The table below lists the band gap, surface energy and electron affinity of 12 films with (001) faces that contain oxygen, all calculated with r2SCAN in VASP 6.6.1.

```
crystal,crystal structure,film,band gap (eV),surface energy (J/m²),electron affinity (eV)
MoO2(001),Fd-3m,8.1 Å,0.3,-0.23,4.14
HfO2(001),P2_1/c,5.2 Å,4.8,1.49,2.66
ScNbO4(001),P2/c,5.1 Å,3.2,1.27,3.86
BaWO4(001),I4_1/a,6.3 Å,5.1,0.43,1.99
LuVO4(001),I4_1/a,8.2 Å,2.9,0.87,4.85
Ag4WO4(001),I4/mmm,9.7 Å,1.7,0.32,3.73
SnO2(001),Pbcn,5.2 Å,1.4,1.58,6.17
GeO2(001),rutile,7.2 Å,1.2,2.45,6.13
SiGeO4(001),C2,12.7 Å,3.7,1.39,4.70
MgHf2O5(001),Cmcm,10.4 Å,4.2,1.93,1.47
ScGaO3(001),Pnma,7.5 Å,3.4,1.67,3.39
TiGeO4(001),P2_1/c,9.8 Å,2.4,1.31,4.70
```

If you sort by surface energy, GeO2(001) comes out on top with 2.45 J/m² and MoO2(001) at the bottom with -0.23 J/m². For these crystals, knowing the surface energy doesn't tell you much about the band gap. Among the 3 crystals that contain germanium, the mean surface energy is 1.72 J/m². The remaining crystals give 1.04 J/m².